## Comparison of volume per atom, effective electron mass and density across crystals of space group Cmcm that contain chlorine

The values of volume per atom, effective electron mass and density shown here for 9 crystals of space group Cmcm that contain chlorine come from PBEsol calculations carried out in Quantum ESPRESSO.

```
crystal    volume per atom (Å³)  electron mass (mₑ)  density (g/cm³)
NaICl2O2                  21.45                 1.0             3.26
LiClO4                    12.16                 0.8             2.42
RbClO4                    19.76                 0.6             2.59
CsAu2Cl3                  28.98                 0.6             6.05
NaBCl4                    24.27                 0.5             2.00
CsAg2Cl3                  29.59                 0.4             4.26
CsLi2Cl3                  25.97                 0.4             2.70
CsSrCl3                   33.20                 0.4             3.27
AgBiTeCl2                 27.75                 0.3             6.17
```

NaICl2O2 has the largest effective electron mass in the table, at 1.0 mₑ, while AgBiTeCl2 has the smallest effective electron mass, at 0.3 mₑ. Broadly speaking, crystals whose effective electron mass is larger mostly have a smaller volume per atom. Comparing CsAu2Cl3 and CsLi2Cl3 shows an exception. The effective electron mass is larger for CsAu2Cl3 (0.6 mₑ) than for CsLi2Cl3 (0.4 mₑ). The volume per atom, however, is larger for CsAu2Cl3 (28.98 Å³) than for CsLi2Cl3 (25.97 Å³). Averaged over the 3 entries that contain oxygen, the effective electron mass comes to 0.8 mₑ, against 0.4 mₑ for the remaining crystals.